Listed below are the formation energy, maximum atomic spin moment and volume per atom of 12 crystals that contain titanium, as calculated with PBE in VASP 6.6.1.

| crystal | formation energy (eV/atom) | max. spin moment of an atom (μB) | volume per atom (Å³) |
|---|---|---|---|
| TiMnN (I-4m2) | -0.816 | 2.8 | 11.6 |
| NaLiTiCoO4 (Cm) | -2.036 | 2.5 | 10.2 |
| TiCrMoN3 (P3m1) | -0.776 | 2.3 | 9.5 |
| TiV2Au5 (Ibam) | -0.115 | 2.1 | 16.9 |
| Hf8Ti2FeGe7 (P-31m) | -0.609 | 1.5 | 17.8 |
| Ti4CrC5 (C2/m) | -0.612 | 1.1 | 9.8 |
| Zr2TiSi (Heusler) | -0.217 | 0.9 | 18.7 |
| TiNbAl4 (F222) | -0.169 | 0.3 | 16.8 |
| Ti4FePb2 (I4/mcm) | -0.151 | 0.2 | 19.8 |
| Ti2Nb3C2N3 (Amm2) | -0.812 | 0.1 | 10.8 |
| Ti3Ni20B6 (Fm-3m) | -0.428 | 0.0 | 10.0 |
| TiNiSi3 (Cmmm) | -0.418 | 0.0 | 14.4 |

Sorting by formation energy brings out a trend: the volume per atom is mostly larger where the formation energy is higher, even if not in every case. One exception is TiCrMoN3: its formation energy is higher than that of NaLiTiCoO4 (-0.776 eV/atom against -2.036 eV/atom), yet its volume per atom is smaller, at 9.5 Å³ against 10.2 Å³.